# Crystals of three elements: calculated elastic constant C33, transverse speed of sound, elastic constant C12 and volume per atom

For 7 crystals of three elements I computed elastic constant C33, transverse speed of sound, elastic constant C12 and volume per atom at the PET-OMat-S level in UPET. The table gives the values.

```
crystal   structure  C33 (GPa)  transverse speed of sound (km/s)  C12 (GPa)  volume per atom (Å³)
LiVTe2         R-3m      43.81                             1.565      23.58                23.613
LiBiS2         R-3m      65.50                             2.061      31.43                21.715
VCrTe3          R-3      75.42                             1.887      41.75                24.658
Co7NiSi8         R3     373.43                             4.098     144.09                10.909
Sc5GaN6       P-6m2     295.63                             4.221     146.93                13.276
AlCuRu         I4mm     199.46                             2.535     151.52                13.222
Co3IrSi4         R3     396.26                             3.334     156.40                11.627
```

Of all the crystals, Co3IrSi4 has the highest elastic constant C12, at 156.40 GPa, and LiVTe2 has the lowest, at 23.58 GPa. On the whole, a higher elastic constant C12 goes with a higher elastic constant C33 in this table. This does not hold for AlCuRu and Co7NiSi8. Although AlCuRu has the higher elastic constant C12 (151.52 GPa against 144.09 GPa), its elastic constant C33 of 199.46 GPa is lower than that of Co7NiSi8, 373.43 GPa.